This table contains 10 crystals that contain strontium together with their mean nearest-neighbour distance and longitudinal speed of sound. None of the values were taken from elsewhere, since I calculated all of them with PBEsol in Quantum ESPRESSO 7.5.

```
crystal,structure,mean nearest-neighbour distance (Å),longitudinal speed of sound (km/s)
SrI2,fluorite,3.42,2.80
CsSr2AsI2,P-6m2,3.34,2.99
SrBr2,fluorite,3.16,3.34
BaSrCd4As4,C2/m,2.81,3.81
BaSrMg4Sb4,C2/m,2.97,4.14
SrCa2AsBr3,P4/mmm,2.97,4.19
SrCaOsH6,F-43m,1.92,4.43
SrPH,R3m,1.86,4.73
BaSrLi2P2,Imm2,2.76,5.00
SrLaCu4Si4,Cmmm,2.55,5.78
```

The mean nearest-neighbour distance and the longitudinal speed of sound mostly move in opposite directions: when the mean nearest-neighbour distance is larger, the longitudinal speed of sound is usually lower. I noticed at least one case that does not fit. With 2.76 Å, the mean nearest-neighbour distance of BaSrLi2P2 is larger than the 1.92 Å of SrCaOsH6, but the longitudinal speed of sound of BaSrLi2P2 is higher, at 5.00 km/s against 4.43 km/s. At the top of the range for mean nearest-neighbour distance is SrI2 with 3.42 Å, and at the bottom is SrPH with 1.86 Å.